For 9 crystals that contain antimony, the table gives degrees of spin polarisation near the Fermi level. The values come from r2SCAN+rVV10 calculations that I run in VASP 6.6.1. For the structures, I rely on relaxations done with PBEsol before the present calculations. The column with the mean atomic mass needs no calculation beyond the formula.

```
crystal     structure  mean atomic mass (u)  degree of spin polarisation (%)
Sr2VSbO6       P4/mmm                 44.39                             81.7
CoNiSb2O6        P4mm                 45.71                             15.7
Fe4SbAs          P4mm                 70.01                             43.2
MnNi2Sb       Heusler                 73.52                             14.8
CrSb        NiAs type                 86.88                             51.4
MnPd2Sb       Heusler                 97.38                              6.6
La2CoCuSb4      P-4m2                110.92                             20.9
EuAgSb       P6_3/mmc                127.20                             98.6
PrSbTe         P4/nmm                130.09                             21.8
```

EuAgSb has the highest degree of spin polarisation near the Fermi level in the table, 98.6 %, and MnPd2Sb the lowest, 6.6 %. The degree of spin polarisation near the Fermi level tells you little about the mean atomic mass here. The two show no clear link in this table.